Below are 6 films that contain antimony. For each one the table gives the mean nearest-neighbour distance, ionisation energy, minimum direct gap and surface energy, as calculated with LDA in the unnamed plane-wave code.

| crystal | crystal structure | film | mean nearest-neighbour distance (Å) | ionisation energy (eV) | minimum direct gap (eV) | surface energy (J/m²) |
|---|---|---|---|---|---|---|
| K3Sb(110) | Fm-3m | 8.7 Å | 3.383 | 3.08 | 0.29 | 0.36 |
| InSb(110) | zinc blende | 18.2 Å | 2.784 | 4.66 | 0.35 | 0.52 |
| GaInSbAs(11-20) | R3m | 8.5 Å | 2.538 | 4.93 | 0.81 | 0.46 |
| Li3Sb(11-20) | P6_3/mmc | 4.6 Å | 2.630 | 3.62 | 0.84 | 0.58 |
| GaSb(11-20) | wurtzite | 10.7 Å | 2.599 | 4.87 | 0.99 | 0.58 |
| Al2InBSb4(11-20) | R3m | 4.2 Å | 2.456 | 5.24 | 1.27 | 0.45 |

The table spans minimum direct gap values from 0.29 eV for K3Sb(110) up to 1.27 eV for Al2InBSb4(11-20). A larger minimum direct gap mostly comes with a smaller mean nearest-neighbour distance in this table, though not in every case. Exceptions exist. For Li3Sb(11-20), the minimum direct gap is 0.84 eV and the mean nearest-neighbour distance 2.630 Å, for GaInSbAs(11-20) they are 0.81 eV and 2.538 Å, so the minimum direct gap of Li3Sb(11-20) is larger while its mean nearest-neighbour distance is larger.